## Table of band gap, electron affinity and ionisation energy for films with (110) faces

I ran PW91 calculations in GPAW for 9 films with (110) faces. The table gives their band gap, electron affinity and ionisation energy. Before these calculations, the structures were relaxed with PBE.

```
crystal        crystal structure             film  band gap (eV)  electron affinity (eV)  ionisation energy (eV)
Cs2PbCl6(110)              Fm-3m           15.3 Å            1.4                   5.950                    7.34
AlAs(110)            zinc blende            6.1 Å            0.4                   5.045                    5.40
CdS(110)             zinc blende           16.8 Å            1.4                   4.735                    6.09
ZnSiP2(110)                I-42d            9.6 Å            1.0                   4.617                    5.63
AgGaS2(110)                I-42d           10.2 Å            1.6                   4.449                    6.00
SiO2(110)                 rutile           12.0 Å            4.0                   4.098                    8.05
SiGe(110)            zinc blende  4.0 Å, H-capped            2.3                   2.727                    4.99
LiBO2(110)                 I-42d            6.0 Å            5.3                   1.171                    6.48
SrF2(110)               fluorite           10.4 Å            5.4                   1.136                    6.51
```

The electron affinity of Cs2PbCl6(110) is the largest here, 5.950 eV. The electron affinity of SrF2(110) is the smallest, 1.136 eV. Band gap and electron affinity mostly move in opposite directions. Where the band gap is larger, the electron affinity is usually smaller. Compare Cs2PbCl6(110) with ZnSiP2(110). Cs2PbCl6(110) has the larger band gap of the two, 1.4 eV against 1.0 eV. Its electron affinity is still larger, 5.950 eV against 4.617 eV.